Using VASP at the PBE level, we have calculated the effective electron mass, formation energy and band gap of 9 crystals that contain hafnium. The results are collected in the table below.

```
crystal          structure  electron mass (mₑ)  formation energy (eV/atom)  band gap (eV)
HfGe2SnO8              I-4               0.260                       -2.06          2.097
HfSnO4               P-4m2               0.280                       -2.50          1.762
ZrHf2SiSe8              Cm               0.396                       -0.90          0.649
HfNiSn        half-Heusler               0.513                       -0.63          0.367
Ba3ZrHfSnO9           Amm2               0.562                       -2.96          3.429
Ba2CaZr2HfO9          Amm2               0.605                       -3.28          3.352
BaSrHf2O6            I-42m               0.615                       -3.38          3.850
HfSeO5                Pnma               0.646                       -1.83          2.719
Zr3HfO8               C222               0.646                       -3.48          3.986
```

Averaged over the 4 crystals that contain tin, the effective electron mass is 0.404 mₑ. For the other crystals the mean is 0.582 mₑ. In broad terms, the band gap tends to be larger where the effective electron mass is larger. HfNiSn and HfGe2SnO8 run counter to this tendency. The effective electron mass of HfNiSn (0.513 mₑ) exceeds that of HfGe2SnO8 (0.260 mₑ), whereas the band gap of HfNiSn (0.367 eV) is smaller than that of HfGe2SnO8 (2.097 eV). Likewise, HfSeO5 exceeds Ba3ZrHfSnO9 in effective electron mass, with a larger value of 0.646 mₑ against 0.562 mₑ, whilst its band gap of 2.719 eV is smaller than the 3.429 eV obtained for Ba3ZrHfSnO9. It should be borne in mind that such calculations cannot show whether every crystal considered here can be made, and some are purely hypothetical.